### Crystals of three elements and their calculated elastic constant C12 and elastic constant C13

For 9 crystals of three elements, the elastic constant C12 and elastic constant C13 listed in the table are results of calculations carried out with SevenNet at the SevenNet-0 level.

| crystal | C12 (GPa) | C13 (GPa) |
|---|---|---|
| Na5Br4F (I4/mmm) | 21 | 13.56 |
| Pb3SeS2 (P-3m1) | 28 | 38.19 |
| Si2Sn2C (R3m) | 47 | 49.02 |
| LaAgO2 (R-3m) | 62 | 58.58 |
| LaGaIn (P-6m2) | 63 | 42.08 |
| CaZn5O6 (R3) | 105 | 85.53 |
| LuGaO3 (R-3) | 155 | 116.20 |
| NiPt2Ru (P4/mmm) | 207 | 206.97 |
| HfTi2N3 (I4/mmm) | 302 | 133.04 |

Taken together, the entries show the elastic constant C13 growing with the elastic constant C12 in most cases, so that a higher elastic constant C12 mostly goes with a higher elastic constant C13. One pair that goes against it is LaGaIn and Si2Sn2C. Although LaGaIn has the higher elastic constant C12, 63 GPa compared with 47 GPa, its elastic constant C13 of 42.08 GPa is lower than the 49.02 GPa of Si2Sn2C. At one end of the range of elastic constants C13 stands NiPt2Ru with 206.97 GPa, at the other Na5Br4F with 13.56 GPa.